The density of states near the Fermi level and work function shown here for 10 films that contain cobalt were obtained by calculation, with AM05 as the method and SIESTA as the program. For the structures themselves we relied on a previous relaxation with PBEsol.

```
crystal             crystal structure                    film  DOS within 0.2 eV of the Fermi level (states/eV per atom)  work function (eV)
Al2Co(11-20)                    P-3m1                   6.9 Å                                                       0.86                3.88
CoMo(101)                      P4/mmm                   8.5 Å                                                       1.25                4.67
CoNiW2(110)                      Pmmm                   4.3 Å                                                       1.23                4.45
CoSi2(111)                   fluorite                  12.3 Å                                                       0.52                4.93
CoNiRh2(100)                        –  8 Å, Ni at the surface                                                       1.59                4.98
CoAu(111)                           –  8 Å, Au at the surface                                                       0.42                5.28
MnCo2Ni2Pt2W(110)                   –   8 Å, W at the surface                                                       1.23                4.94
MnCo2Ni2CuPt2(110)                  –  8 Å, Cu at the surface                                                       1.15                4.90
Co5Pd(110)                     P4/mmm                   5.4 Å                                                       1.47                4.58
Fe2Co(010)                       Fmmm                   7.9 Å                                                       0.94                4.63
```

The work function and the density of states near the Fermi level do not appear to be connected in any evident way here. By work function alone, CoSi2(111) (4.93 eV) and MnCo2Ni2CuPt2(110) (4.90 eV) are hard to tell apart. Their densities of states near the Fermi level, 0.52 states/eV per atom and 1.15 states/eV per atom, are clearly different. The work function spans from 3.88 eV for Al2Co(11-20) up to 5.28 eV for CoAu(111).